## Crystals that contain gallium compared by effective electron mass and band gap

The effective electron mass and band gap listed here for 6 crystals that contain gallium are calculated values (BLYP, VASP). The calculations use structures relaxed previously with PBE. The mean atomic mass follows directly from each formula and is not an output of the calculations.

| crystal | electron mass (mₑ) | band gap (eV) | mean atomic mass (u) |
|---|---|---|---|
| GaCuSeS (P-4) | 0.064 | 0.36 | 61.1 |
| GaCuSeS (I2_12_12_1) | 0.065 | 0.34 | 61.1 |
| GaCuS2 (I-42d) | 0.123 | 0.67 | 49.3 |
| GaIn2BiSe6 (R3) | 0.253 | 0.67 | 98.2 |
| Al3Ga2CuO8 (P1) | 0.595 | 0.41 | 29.4 |
| GaIn2BiS6 (R3) | 0.917 | 1.10 | 70.1 |

Crystals with a larger effective electron mass tend to have a larger band gap. The tendency fails for Al3Ga2CuO8 compared with GaCuS2. Its effective electron mass is larger (0.595 mₑ against 0.123 mₑ), but its band gap is smaller (0.41 eV against 0.67 eV). If the table is split, the 3 crystals that contain selenium come to a mean effective electron mass of 0.127 mₑ, the rest to 0.545 mₑ. The largest effective electron mass belongs to GaIn2BiS6, at 0.917 mₑ, and the smallest effective electron mass to GaCuSeS (P-4), at 0.064 mₑ.